# Computed density, lattice parameter a and lattice parameter b in crystals of space group P2_1/m that contain iridium

For this exercise I calculated the density, lattice parameter a and lattice parameter b of 7 crystals of space group P2_1/m that contain iridium with PBEsol, running VASP, and collected the results in the table below. Only the mean atomic mass is not a calculated result here. The formula determines it.

| crystal | density (g/cm³) | a (Å) | b (Å) | mean atomic mass (u) |
|---|---|---|---|---|
| Co2NiIr | 13.36 | 5.058 | 2.58 | 92.19 |
| Ir2SiGe | 13.63 | 5.532 | 3.41 | 121.29 |
| PdIrSi2 | 10.22 | 5.436 | 3.50 | 88.70 |
| PtIrSi2 | 12.69 | 5.421 | 3.55 | 110.87 |
| NiIrGe2 | 11.36 | 5.265 | 3.60 | 99.04 |
| PtIrSiGe | 13.34 | 5.452 | 3.61 | 122.00 |
| TiIrSi2 | 8.82 | 4.643 | 3.99 | 74.06 |

The lattice parameter a ranges from 4.643 Å for TiIrSi2 up to 5.532 Å for Ir2SiGe. Crystals with a higher mean atomic mass mostly have a larger lattice parameter a as well.

Compare NiIrGe2 with PdIrSi2: with mean atomic mass values of 99.04 u and 88.70 u, the mean atomic mass of NiIrGe2 is higher. Its lattice parameter a, however, is smaller, at 5.265 Å against 5.436 Å. I split the table into the 3 crystals that contain germanium and the remaining ones. Their mean lattice parameters a are 5.416 Å and 5.139 Å.